Survey of minimum direct gap and ionisation energy across films that contain selenium

The table below lists the minimum direct gap and ionisation energy of 10 films that contain selenium, calculated with r2SCAN+rVV10 in VASP 6.6.1. The geometries were taken from an earlier relaxation with PBEsol.

```
crystal          crystal structure    film  minimum direct gap (eV)  ionisation energy (eV)
Hg2TeSe(11-20)                 R3m  11.2 Å                      0.5                   5.217
Bi2Se3(100)                   Pnma   5.8 Å                      1.5                   5.652
Rb2Se(111)            antifluorite   9.2 Å                      2.3                   3.197
Pb5Te4Se(11-20)               R-3m   9.0 Å                      1.2                   4.908
CsInSe3(100)                P2_1/c   8.0 Å                      2.2                   4.929
GaInSe2(100)                Pmn2_1   4.0 Å                      1.4                   5.667
TaSeN(001)                  P2_1/c   5.6 Å                      0.8                   5.864
Sb4Te3Se3(110)                 P-1  14.0 Å                      0.5                   4.987
Zn2SeS(11-20)                  R3m   5.8 Å                      2.7                   6.066
Cd2SeS(110)                 P4/mmm  13.8 Å                      1.0                   5.258
```

The mean minimum direct gap is 0.7 eV for the 3 entries that contain tellurium and 1.7 eV for all other entries. The data do not indicate a systematic dependence of the ionisation energy on the minimum direct gap.